Using SevenNet 0.13.0 at the SevenNet-l3i5 level, I obtained the elastic constant C12, elastic constant C13, volume per atom and shear modulus of 10 crystals that contain cobalt, as listed below.

| crystal | C12 (GPa) | C13 (GPa) | volume per atom (Å³) | shear modulus (GPa) |
|---|---|---|---|---|
| CoNiMoSi6 (I4mm) | 152.2 | 162 | 14.0 | 41.4 |
| Co2NiRuSi8 (P4/mmm) | 151.1 | 168 | 13.5 | 25.5 |
| Mn3GaCo3Pb (P4mm) | 10.6 | 82 | 13.3 | 66.6 |
| Zn5CoO6 (P3m1) | 108.9 | 99 | 12.4 | 36.0 |
| TiNbAl2Co8 (P3m1) | 151.4 | 129 | 12.1 | 54.9 |
| Co3Ni3Pt2 (P4mm) | 211.1 | 201 | 12.1 | 92.5 |
| NbVCo3Cu3 (P-4m2) | 217.5 | 173 | 12.0 | 55.1 |
| Ta2Co9Mo (R3m) | 215.3 | 172 | 11.9 | 67.7 |
| MnFe3CoNi3 (P-4m2) | 81.8 | 77 | 11.0 | 63.0 |
| FeCo4Ni3 (P-6m2) | 171.8 | 96 | 10.9 | 74.1 |

In most cases, the crystal with the higher elastic constant C12 also has the higher elastic constant C13. The tendency does not hold for FeCo4Ni3 and Co2NiRuSi8: although the elastic constant C12 of FeCo4Ni3 (171.8 GPa) is higher than that of Co2NiRuSi8 (151.1 GPa), the elastic constant C13 of FeCo4Ni3 (96 GPa) is lower than that of Co2NiRuSi8 (168 GPa). Among these crystals, the elastic constant C12 of NbVCo3Cu3 is highest, at 217.5 GPa, while that of Mn3GaCo3Pb is lowest, at 10.6 GPa.